## Overview of crystals of space group Pmmm with calculated volume per atom and Fermi velocity

We calculate the volume per atom and Fermi velocity of 11 crystals of space group Pmmm with LDA, using SIESTA, and collect the values in the table below.

| crystal | volume per atom (Å³) | mean Fermi velocity (×10⁵ m/s) |
|---|---|---|
| Ag3Pt | 15.69 | 7.9 |
| AlCuAgPt | 13.86 | 7.3 |
| CaCuSO | 15.42 | 5.8 |
| CaCuSeO | 17.48 | 5.3 |
| LiSbS2 | 21.72 | 4.8 |
| TaRu2W | 14.78 | 4.4 |
| Ti2SiGe | 14.56 | 3.9 |
| ScVGa2 | 15.07 | 3.1 |
| FeCoPtRh | 12.34 | 3.0 |
| CoNiPd2 | 12.23 | 2.9 |
| TaCoNiRu | 12.33 | 2.7 |

A higher Fermi velocity tends to go with a larger volume per atom in this table. AlCuAgPt departs from this tendency: its Fermi velocity is higher than that of LiSbS2 (7.3 ×10⁵ m/s against 4.8 ×10⁵ m/s), yet its volume per atom is smaller (13.86 Å³ against 21.72 Å³). For the 3 crystals that contain cobalt, the mean volume per atom comes to 12.30 Å³. The remaining crystals average 16.07 Å³.